# Comparing point defects in crystals that contain germanium by distance to the site's neighbours and change in volume per atom

Here we collect 6 point defects in crystals that contain germanium and their distance to the site's neighbours and change in volume per atom. Every value was calculated with PBE, using Quantum ESPRESSO 7.5.

<table>
<tr><th>crystal</th><th>crystal structure</th><th>defect</th><th>mean distance to neighbours (Å)</th><th>change in volume (%)</th></tr>
<tr><td>Si5Ge6Sn</td><td>P3m1</td><td>16.7% C</td><td>2.204</td><td>−8.680</td></tr>
<tr><td>Ge</td><td>P6_3/mmc</td><td>12.5% P</td><td>2.430</td><td>−1.262</td></tr>
<tr><td>W3Si4Ge2</td><td>I4/mmm</td><td>25% Al</td><td>2.683</td><td>−0.137</td></tr>
<tr><td>ZnGeN2</td><td>P3m1</td><td>11.1% Al</td><td>1.905</td><td>0.145</td></tr>
<tr><td>SiGe7</td><td>R3m</td><td>Al-doped, cell of 32 atoms</td><td>2.475</td><td>0.512</td></tr>
<tr><td>Si5Ge4C</td><td>I-4m2</td><td>10% Ga</td><td>2.428</td><td>0.636</td></tr>
</table>

Sorting by distance to the site's neighbours does not bring the change in volume per atom into any recognisable order.